Results: Drude plasma energy, volume per atom and product of resistivity and mean free path of crystals that contain gallium

This page collects the Drude plasma energy, volume per atom and product of resistivity and mean free path of 6 crystals that contain gallium, as calculated with r2SCAN in the unnamed plane-wave code.

```
crystal   structure  Drude plasma energy (eV)  volume per atom (Å³)  resistivity × mean free path (×10⁻¹⁶ Ω m²)
GaNiCu         P3m1                     5.965                12.245                                       8.649
Sc2ZnGa      P4/mmm                     3.953                18.484                                      14.290
TiGa3        I4/mmm                     4.828                15.440                                      14.387
Ga3Pt2        P-3m1                     5.451                16.364                                      15.257
SrAl2Ga2      P-3m1                     4.757                24.018                                      15.278
Sc2AlGa      P4/mmm                     3.756                18.905                                      18.954
```

SrAl2Ga2 has the largest volume per atom in the table, at 24.018 Å³, while GaNiCu has the smallest volume per atom, at 12.245 Å³. A higher Drude plasma energy tends to go with a smaller volume per atom, although not in every case. One exception is Ga3Pt2 against TiGa3: Ga3Pt2 has the higher Drude plasma energy (5.451 eV against 4.828 eV), yet its volume per atom is larger, at 16.364 Å³ compared with 15.440 Å³. TiGa3 and SrAl2Ga2 have almost the same Drude plasma energy (4.828 eV and 4.757 eV), but their volume per atom differs clearly: 15.440 Å³ against 24.018 Å³.